### Density and volume per atom of crystals that contain bismuth from calculation

Using revPBE in Quantum ESPRESSO, we calculated the density and volume per atom of 9 crystals that contain bismuth, which the table below summarizes. The column of mean atomic mass is determined by the formula, not by the calculations.

```
crystal               mean atomic mass (u)  density (g/cm³)  volume per atom (Å³)
GaBiO3 (R-3c)                         65.3             8.83                 12.29
BiVO4 (Cmmm)                          54.0             6.73                 13.33
NiBi (NiAs type)                     133.8            10.96                 20.27
YPtBi (half-Heusler)                 164.3            10.52                 25.94
InBi (P4/nmm)                        161.9             8.48                 31.71
YBi (rock salt)                      148.9             7.65                 32.32
InBi (NiAs type)                     161.9             8.31                 32.37
TlBi2 (P6/mmm)                       207.4            10.32                 33.37
LaBi (rock salt)                     173.9             7.68                 37.59
```

Crystals with a larger volume per atom tend to have a higher mean atomic mass as well. The trend does not hold for YBi and YPtBi. Although the volume per atom of YBi is larger (32.32 Å³ compared with 25.94 Å³), its mean atomic mass is lower, at 148.9 u against 164.3 u. The largest volume per atom in the set belongs to LaBi, at 37.59 Å³, while GaBiO3 has the smallest volume per atom, at 12.29 Å³. revPBE usually gives volumes slightly larger than measured, and therefore densities slightly too low.